Calculated defect formation energy and maximum shift of a host atom of point defects in crystals that contain gallium

For 17 point defects in crystals that contain gallium, the defect formation energy and maximum shift of a host atom were calculated with PBE, using Quantum ESPRESSO 7.5, and are given below.

\begin{tabular}{lrrrr}
\hline
crystal & crystal structure & defect & defect formation energy (eV) & max. shift of a host atom (Å) \\
\hline
ScAlGa2N4 & P3m1 & Al-on-Ga antisite (site 1 of 2), cell of 32 atoms & -1.8 & 0.054 \\
GaAlN2 & P3m1 & Al-on-Ga antisite, cell of 36 atoms & -1.9 & 0.060 \\
Al2GaAs2P & P3m1 & P-on-As antisite (next to 4 Al), cell of 24 atoms & -0.3 & 0.067 \\
Li4Ga2PdPt & R3m & Ga-on-Pt antisite, cell of 32 atoms & 1.3 & 0.075 \\
AlGaNi2 & Heusler & Al-on-Ni antisite, cell of 32 atoms & 1.5 & 0.115 \\
AlGa2InO6 & R3 & In-on-Ga antisite (site 2 of 2), cell of 40 atoms & 1.3 & 0.139 \\
GaIn3As4 & P-43m & In-on-As antisite, cell of 32 atoms & 2.1 & 0.145 \\
GaIn5P6 & P3m1 & Ga-on-In antisite (site 3 of 5), cell of 36 atoms & -0.3 & 0.160 \\
AlGaCu2S4 & I-4 & Al vacancy, cell of 31 atoms & 3.8 & 0.161 \\
GaIn3N4 & P3m1 & Ga interstitial, cell of 33 atoms & 4.6 & 0.191 \\
Al2GaInN4 & Cm & N vacancy (site 8 of 8), cell of 31 atoms & 2.9 & 0.232 \\
GaInO3 & R32 & Ga vacancy, cell of 39 atoms & 8.8 & 0.237 \\
Ga2InAs3 & Imm2 & Ga vacancy, cell of 29 atoms & 3.2 & 0.301 \\
Ga2SbAs & R3m & Sb-on-Ga antisite (next to 3 As and 1 Sb), cell of 28 atoms & 1.6 & 0.314 \\
Ga2In2AsP3 & R3m & In vacancy (next to 1 As and 3 P), cell of 31 atoms & 3.1 & 0.383 \\
GaN & wurtzite & N interstitial, +3.6\% biaxial strain in the (0001) plane, cell of 37 atoms & 3.7 & 0.580 \\
GaIn2BiO6 & R3 & In vacancy (site 1 of 2), cell of 29 atoms & 5.3 & 0.585 \\
\hline
\end{tabular}

No crystal in the table had a maximum shift of a host atom above that of the In vacancy in GaIn2BiO6, which was 0.585 Å, or below that of the Al-on-Ga antisite in ScAlGa2N4, which was 0.054 Å. Where the defect formation energy was higher, the maximum shift of a host atom was usually larger too. The Al vacancy in AlGaCu2S4 and the Sb-on-Ga antisite in Ga2SbAs went against this. With a defect formation energy of 3.8 eV, the Al vacancy in AlGaCu2S4 exceeded the Sb-on-Ga antisite in Ga2SbAs, at 1.6 eV, yet the maximum shift of a host atom of the Al vacancy in AlGaCu2S4 was 0.161 Å and thus smaller than the 0.314 Å of the Sb-on-Ga antisite in Ga2SbAs.

Energies of the defects, all neutral, were given for atoms exchanged with the pure elements.